## Table of Debye temperature and band gap for crystals of three elements

We ran vdW-DF-cx calculations in SIESTA for 6 crystals of three elements. The table shows the resulting Debye temperature and band gap.

| crystal | elastic Debye temperature (K) | band gap (eV) |
|---|---|---|
| Na4BrF3 (Pm-3m) | 343.35 | 5.15 |
| InB3N4 (P-43m) | 885.35 | 3.39 |
| CaMgGe (half-Heusler) | 346.74 | 0.91 |
| LiIn2Pt (Heusler) | 219.84 | 0.00 |
| Ba3PbO (Pm-3m) | 213.96 | 0.00 |
| LiIn2Rh (Heusler) | 278.40 | 0.00 |

On the whole, the Debye temperature is higher in crystals whose band gap is larger. Na4BrF3 and InB3N4 go against this tendency. Na4BrF3 has the larger band gap (5.15 eV against 3.39 eV), but its Debye temperature is lower (343.35 K against 885.35 K).